# Crystals that contain cobalt: transverse speed of sound and shear modulus from calculations

For 8 crystals that contain cobalt we calculated the transverse speed of sound and shear modulus with PET-OMat-S in UPET, and the table collects the results.

```json
[
  {"crystal": "ThCoPb (P-62m)", "transverse speed of sound (km/s)": 1.8, "shear modulus (GPa)": 38.42},
  {"crystal": "TiNb5Co8Ag2 (P2/m)", "transverse speed of sound (km/s)": 2.4, "shear modulus (GPa)": 51.84},
  {"crystal": "MnFe4Co3Pt2 (Pm)", "transverse speed of sound (km/s)": 2.5, "shear modulus (GPa)": 67.50},
  {"crystal": "Nb2CoCu (Pm)", "transverse speed of sound (km/s)": 2.7, "shear modulus (GPa)": 62.82},
  {"crystal": "Co3W3SiGe2 (P-62m)", "transverse speed of sound (km/s)": 2.9, "shear modulus (GPa)": 108.28},
  {"crystal": "FeCo8 (I4/mmm)", "transverse speed of sound (km/s)": 3.1, "shear modulus (GPa)": 86.87},
  {"crystal": "MnCo7 (Cmm2)", "transverse speed of sound (km/s)": 3.2, "shear modulus (GPa)": 93.95},
  {"crystal": "MnCoNi2B2 (Cm)", "transverse speed of sound (km/s)": 3.5, "shear modulus (GPa)": 92.99}
]
```

Roughly speaking, the crystals that have the higher transverse speed of sound are also the ones with the higher shear modulus, though there are exceptions. Not every pair fits. For MnCoNi2B2 the transverse speed of sound is 3.5 km/s and for Co3W3SiGe2 it is 2.9 km/s, so MnCoNi2B2 is ahead there. Its shear modulus, however, is lower: 92.99 GPa for MnCoNi2B2, 108.28 GPa for Co3W3SiGe2.